For 13 crystals of space group C2/m, the table gives the band gaps. These are calculated values, obtained with LAK in VASP 6.6.1. Before these calculations, the structures were relaxed with a different method, PBE. The mean atomic mass column is read off the formula of each crystal and was not calculated.

```
crystal	band gap (eV)	mean atomic mass (u)
Al2O3	5.56	20.4
Li2P3	1.36	21.4
TiO2	3.27	26.6
Sc4AlInN6	1.52	33.8
V4Ag2O11	0.96	35.0
Ga2O3	2.88	37.5
Nb2O5	2.99	38.0
Al5Ag	0.00	40.5
In2O3	1.54	55.5
CdSnO3	1.33	55.8
Nb6C5	0.00	56.1
Ba3Cd2Sb4	0.00	124.9
Pt4Ge3	0.00	142.6
```

Along Al2O3 5.56 eV, Ga2O3 2.88 eV, In2O3 1.54 eV, where a single element moves down its group, the band gap decreases steadily. If we compare two crystals, the one with the higher mean atomic mass will in most cases have the smaller band gap. One exception: Nb2O5 has a higher mean atomic mass than Li2P3 (38.0 u against 21.4 u), while its band gap is larger (2.99 eV against 1.36 eV).